# Table of formation energy, mean nearest-neighbour distance, density and minimum optical phonon frequency for crystals that contain copper

Here we look at 17 crystals that contain copper. Their formation energy, mean nearest-neighbour distance, density and minimum optical phonon frequency were calculated with SevenNet-0 in SevenNet 0.13.0 and are given in the table.

| crystal | formation energy (eV/atom) | mean nearest-neighbour distance (Å) | density (g/cm³) | min. optical phonon at Γ (cm⁻¹) |
|---|---|---|---|---|
| NiCu2S3 (P-6m2) | -0.1925 | 2.202 | 4.7 | -102 |
| SrCuSO (Pmmm) | -1.2091 | 2.323 | 4.7 | -98 |
| Ni4CuSn5 (P4/m) | 0.0324 | 2.764 | 8.7 | -67 |
| La2Cu2PbO6 (I4/mmm) | -1.9451 | 2.144 | 7.7 | -30 |
| InCu3O2 (Pmma) | -0.5171 | 1.935 | 6.3 | 29 |
| Ga4NiCu4Pt (P4mm) | -0.1695 | 2.535 | 9.6 | 30 |
| Cu2AuSn3 (P6_3/mmc) | -0.0958 | 2.662 | 9.1 | 31 |
| ScInCu2O4 (P2/m) | -1.7876 | 1.926 | 5.3 | 35 |
| ScAlCu2O4 (P312) | -2.2265 | 1.899 | 4.7 | 44 |
| Al8CoCu3 (C2) | -0.2716 | 2.474 | 4.4 | 44 |
| NiCuPt2 (P-6m2) | -0.0714 | 2.672 | 15.3 | 48 |
| Ti2Al5CoCuIr (Pm) | -0.5593 | 2.533 | 6.4 | 54 |
| Al2CuPt (Cm) | -0.6429 | 2.537 | 9.1 | 95 |
| Co3NiCu2 (C2/m) | 0.1121 | 2.481 | 8.9 | 113 |
| Co3Ni4Cu (P2/m) | 0.0524 | 2.473 | 9.0 | 117 |
| AlCuAu (half-Heusler) | -0.1401 | 2.562 | 9.2 | 128 |
| TiCu3 (Cu3Au type) | -0.0497 | 2.614 | 7.8 | 147 |

The formation energy spans from -2.2265 eV/atom for ScAlCu2O4 to 0.1121 eV/atom for Co3NiCu2. The mean nearest-neighbour distance and the formation energy mostly rise together here. Not every pair fits. Cu2AuSn3 has a mean nearest-neighbour distance of 2.662 Å and Co3NiCu2 one of 2.481 Å, so the mean nearest-neighbour distance of Cu2AuSn3 is larger, but the formation energy of Cu2AuSn3 is lower: -0.0958 eV/atom, compared with 0.1121 eV/atom for Co3NiCu2. InCu3O2 (1.935 Å) and ScInCu2O4 (1.926 Å) match closely in mean nearest-neighbour distance. In formation energy they are clearly apart, with -0.5171 eV/atom and -1.7876 eV/atom. The mean formation energy is -1.5371 eV/atom for the 5 crystals that contain oxygen and -0.1663 eV/atom for those that do not.

When a phonon frequency in this table has a minus sign, it is an imaginary frequency. That is a sign that the structure, as given, is not stable.